## Calculated bulk modulus, maximum zone-centre phonon frequency without LO shift and elastic constant C11 of crystals that contain lead

This brief covers 12 crystals that contain lead. Their bulk modulus, maximum zone-centre phonon frequency without LO shift and elastic constant C11, as listed in the table, were calculated with PBEsol in Quantum ESPRESSO 7.5.

```
crystal           structure  bulk modulus (GPa)  max. phonon at Γ, no LO shift (cm⁻¹)  C11 (GPa)
RbPbBr3    cubic perovskite                  21                                105.94      52.27
SnPbTe2                R-3m                  46                                109.83      84.31
TlPbBr3    cubic perovskite                  23                                112.64      55.88
GePb2              fluorite                  47                                113.45      60.35
Pd3Pb            Cu3Au type                 161                                187.84     214.58
SnPb2S3               P-3m1                  60                                235.22     102.32
PbBrF                P4/nmm                  47                                262.32      80.38
MgPb3S4                R-3m                  63                                277.21      97.91
PbClF                P4/nmm                  58                                287.70      88.07
Pb2HN                  R-3m                  58                                423.63     108.55
PbZrO3     cubic perovskite                 170                                549.58     326.34
Sr2TiPbO6             Fm-3m                 153                                795.67     286.14
```

Elastic constant C11 and bulk modulus broadly go together in this set, with a higher elastic constant C11 usually matched by a higher bulk modulus. Pb2HN and MgPb3S4 run against this tendency. The elastic constant C11 of Pb2HN is higher (108.55 GPa against 97.91 GPa), yet its bulk modulus is lower (58 GPa against 63 GPa). Of all entries, the elastic constant C11 is highest for PbZrO3, at 326.34 GPa, and lowest for RbPbBr3, at 52.27 GPa. Of the crystals listed, 3 contain bromine. Their mean elastic constant C11 is 62.84 GPa, while that of the others is 152.06 GPa.